# Elemental crystals, calculated Fermi velocity and density of states near the Fermi level

We ran RPBE calculations in GPAW for 10 elemental crystals and report their Fermi velocity and density of states near the Fermi level in the following table. The relaxation of the structures was carried out with PBEsol, before the calculations reported here.

```
crystal   mean Fermi velocity (×10⁵ m/s)  DOS within 0.2 eV of the Fermi level (states/eV per atom)
Y (hcp)                              2.7                                                       1.92
Ti (hcp)                             2.8                                                       1.03
Zr (hcp)                             3.4                                                       0.99
Co (fcc)                             3.9                                                       1.12
Hf (hcp)                             4.1                                                       0.75
Fe (bcc)                             4.2                                                       0.91
Ru (fcc)                             6.9                                                       1.06
Mg (hcp)                            10.4                                                       0.35
Na (hcp)                            10.5                                                       0.46
Au (fcc)                            13.6                                                       0.28
```

The highest Fermi velocity belongs to Au, at 13.6 ×10⁵ m/s. The lowest belongs to Y, at 2.7 ×10⁵ m/s. In most cases, the crystal with the higher Fermi velocity has the lower density of states near the Fermi level. Against the tendency, the density of states near the Fermi level of Co is higher than that of Ti (1.12 states/eV per atom against 1.03 states/eV per atom), even though Co has the higher Fermi velocity (3.9 ×10⁵ m/s against 2.8 ×10⁵ m/s).